Table of density of states near the Fermi level and substitution energy for titanium-doped crystals

The table below lists the density of states near the Fermi level and substitution energy of 7 titanium-doped crystals, calculated with PBE+D3(BJ) in GPAW 26.7.0.

| crystal | crystal structure | defect | DOS within 0.4 eV of the Fermi level (states/eV per atom) | substitution energy (eV) |
|---|---|---|---|---|
| TaSe2 | CdI2 type | Ti-doped, −3% biaxial strain in the (0001) plane, cell of 27 atoms | 0.46 | −0.98 |
| HfTe2 | CdI2 type | Ti-doped, cell of 27 atoms | 0.31 | 0.47 |
| NbVS4 | P-6m2 | Ti-doped, cell of 24 atoms | 0.56 | −0.83 |
| NbMoS4 | P-6m2 | Ti-doped, cell of 24 atoms | 0.35 | −0.09 |
| NbSbS4 | P3m1 | Ti-doped, cell of 24 atoms | 0.54 | −0.84 |
| VSbSe4 | P-6m2 | Ti-doped, cell of 24 atoms | 0.52 | −1.10 |
| ZrCl3 | P6_3/mcm | Ti-doped, cell of 24 atoms | 0.27 | 0.48 |

The highest density of states near the Fermi level in the table belongs to Ti-doped NbVS4, at 0.56 states/eV per atom, and the lowest to Ti-doped ZrCl3, at 0.27 states/eV per atom. As a rule, though not in every case, the density of states near the Fermi level is lower where the substitution energy is higher. Compare Ti-doped NbVS4 with Ti-doped TaSe2: the former has the higher substitution energy, at −0.83 eV against −0.98 eV, but its density of states near the Fermi level of 0.56 states/eV per atom is higher than the 0.46 states/eV per atom of Ti-doped TaSe2.

Defect energies are given for neutral defects, with atoms exchanged with the pure elements.